## Calculated band gaps of crystals of space group Pna2_1

For 6 crystals of space group Pna2_1, we calculated the band gaps with HSE03, using VASP. The results are collected in the table below. Before these calculations, the structures had been relaxed with PBE. The mean atomic mass is listed for reference and follows from the formula, not from any calculation.

| crystal | band gap (eV) | mean atomic mass (u) |
|---|---|---|
| SiO2 | 7.1 | 20.0 |
| CrInO3 | 2.7 | 43.0 |
| MgSiP2 | 2.4 | 28.6 |
| MgSiAs2 | 1.9 | 50.6 |
| InCuO2 | 1.4 | 52.6 |
| MgSiSb2 | 1.2 | 74.0 |

The band gap ranges from 1.2 eV for MgSiSb2 to 7.1 eV for SiO2. As a rule, the mean atomic mass tends to be lower where the band gap is larger. An example that does not fit is CrInO3, whose band gap (2.7 eV) is larger than that of MgSiP2 (2.4 eV), although its mean atomic mass (43.0 u) is higher than that of MgSiP2 (28.6 u). The mean band gap is 3.7 eV among the 3 crystals that contain oxygen and 1.8 eV among all others. Down one group (MgSiP2 2.4 eV, MgSiAs2 1.9 eV, MgSiSb2 1.2 eV), the band gap decreases without exception.